## On the maximum zone-centre phonon frequency without LO shift and longitudinal speed of sound of crystals of two elements

The following table gathers calculated maximum zone-centre phonon frequency without LO shift and longitudinal speed of sound for 11 crystals of two elements. The calculations were performed in MACE at the MACE-MPA-0 level.

\begin{tabular}{lrrr}
\hline
crystal & structure & max. phonon at Γ, no LO shift (cm⁻¹) & longitudinal speed of sound (km/s) \\
\hline
ZrO2 & I4\_1/amd & 541 & 6.49 \\
Ge7C & Cm & 459 & 4.64 \\
ThAl2 & P6/mmm & 382 & 4.98 \\
NbZn2 & cubic Laves & 296 & 5.46 \\
Ni4Pd & R-3m & 268 & 5.82 \\
FeCu & P4/mmm & 247 & 5.16 \\
TiCu & Pmma & 233 & 5.00 \\
Ta5Mo3 & P4/mmm & 219 & 4.91 \\
HfNb3 & P2/m & 161 & 4.16 \\
AgAu & P4/mmm & 138 & 3.13 \\
In4Au & I4\_1/a & 120 & 2.46 \\
\hline
\end{tabular}

Of the crystals in the table, ZrO2 has the highest longitudinal speed of sound, at 6.49 km/s, and In4Au the lowest, at 2.46 km/s. There is a general tendency for the longitudinal speed of sound to be higher in those crystals whose maximum zone-centre phonon frequency without LO shift is higher. The tendency does not hold for Ge7C and FeCu. Although the maximum zone-centre phonon frequency without LO shift of Ge7C is higher (459 cm⁻¹ as against 247 cm⁻¹), its longitudinal speed of sound of 4.64 km/s is lower than the 5.16 km/s of FeCu.